**Table: density and formation energy of crystals of four elements**

The 16 crystals of four elements in the following table were each treated with PBE+D3(BJ) in CP2K 2026.2, and the table shows the calculated density and formation energy.

| crystal | density (g/cm³) | formation energy (eV/atom) |
|---|---|---|
| In4BSb3As2 (Cm) | 5.7 | 0.07 |
| Bi2Sb2P3I3 (Cm) | 6.1 | 0.04 |
| GaIn2Sb2As (Imm2) | 5.5 | −0.10 |
| Ga2In4Sb3As3 (Cm) | 5.5 | −0.10 |
| In5SbAs3P (Cm) | 5.4 | −0.15 |
| AlIn2SbP2 (P3m1) | 4.6 | −0.17 |
| CdAg2GeSe4 (P1) | 5.6 | −0.23 |
| Bi2Sb2Te3S3 (C2/m) | 6.5 | −0.26 |
| MgHg5Te3Se3 (P3m1) | 7.1 | −0.30 |
| CdHgTeS (P-4m2) | 6.5 | −0.38 |
| GaInTeSe2 (R3m) | 6.3 | −0.42 |
| Al2GaAsP2 (I-4m2) | 3.4 | −0.50 |
| SnPbSO2 (I4mm) | 7.5 | −0.87 |
| Na4MgTe2Cl2 (I4/mmm) | 3.2 | −1.26 |
| KNa2SbCl6 (P4/m) | 2.3 | −1.44 |
| CaCuSnO4 (I4mm) | 5.6 | −1.54 |

At the top of the range for formation energy is In4BSb3As2, with 0.07 eV/atom. At the bottom is CaCuSnO4, with −1.54 eV/atom. No clear trend links the density to the formation energy in these results. GaIn2Sb2As and CaCuSnO4 have nearly the same density (5.5 g/cm³ and 5.6 g/cm³), but clearly different values of formation energy: −0.10 eV/atom and −1.54 eV/atom. Calculations of this kind do not tell us whether all of these crystals can actually be made, and some of them exist only on paper.